The numbers in this table are calculated, not measured: work function and density of states near the Fermi level for 19 single layers, from LDA runs in PySCF 2.15.1. The structures used here were relaxed with PBE+D3(BJ) first.

| crystal | work function (eV) | DOS within 0.2 eV of the Fermi level (states/eV per atom) |
|---|---|---|
| NbO2 | 7.8 | 0.73 |
| VS2 | 6.3 | 0.82 |
| NbSnS4 | 6.1 | 0.44 |
| TaWS4 | 6.0 | 0.38 |
| TaW3S8 | 5.9 | 0.27 |
| NbMoSe2S2 | 5.8 | 0.43 |
| Nb2CS2 | 5.8 | 0.28 |
| TaBiSe2S2 | 5.8 | 0.26 |
| In2Te3 | 5.5 | 0.41 |
| TaSe2 | 5.5 | 0.79 |
| ZrTe2 | 5.1 | 0.33 |
| HfTe2 | 5.0 | 0.28 |
| Bi3Se4 | 4.8 | 0.35 |
| TaVTe4 | 4.7 | 0.54 |
| LaBr2 | 4.6 | 1.29 |
| ReMoS4 | 4.5 | 0.50 |
| AlSb | 4.4 | 0.46 |
| ReMoSe2S2 | 4.3 | 0.47 |
| ReWS4 | 4.3 | 0.48 |

The density of states near the Fermi level runs from 0.26 states/eV per atom for TaBiSe2S2 up to 1.29 states/eV per atom for LaBr2. There is no obvious pattern linking density of states near the Fermi level to work function among these crystals.